Here we collect 7 films that contain cobalt and their work function and density of states near the Fermi level. Every value was calculated with MVS, using VASP. We relaxed the structures with PBEsol first and then ran the calculations on them.

```
crystal             crystal structure                     film  work function (eV)  DOS within 0.2 eV of the Fermi level (states/eV per atom)
FeCoNi(0001)                        –  12 Å, Fe at the surface                5.00                                                      1.212
CoNi2(0001)                         –  12 Å, Ni at the surface                4.88                                                      1.140
CoNiPt(0001)                        –  12 Å, Pt at the surface                4.92                                                      1.051
CoNiCu(0001)                        –  12 Å, Cu at the surface                4.99                                                      1.001
Ti5Al12Co5Pt8(010)                  –  10 Å, Pt at the surface                4.41                                                      0.675
TiAl4Co(010)                        –  10 Å, Al at the surface                4.34                                                      0.606
CaCo2Si2(100)                  I4/mmm                   11.5 Å                4.09                                                      0.558
```

There is a rough trend that the work function is larger where the density of states near the Fermi level is higher. CoNi2(0001) and CoNiCu(0001) go the other way. Although the density of states near the Fermi level of CoNi2(0001) (1.140 states/eV per atom) is higher than that of CoNiCu(0001) (1.001 states/eV per atom), the work function of CoNi2(0001) (4.88 eV) is smaller than that of CoNiCu(0001) (4.99 eV). If we split the table, the 4 crystals that contain nickel average 1.101 states/eV per atom in density of states near the Fermi level, and the remaining ones 0.613 states/eV per atom. The density of states near the Fermi level ranges from 0.558 states/eV per atom for CaCo2Si2(100) up to 1.212 states/eV per atom for FeCoNi(0001).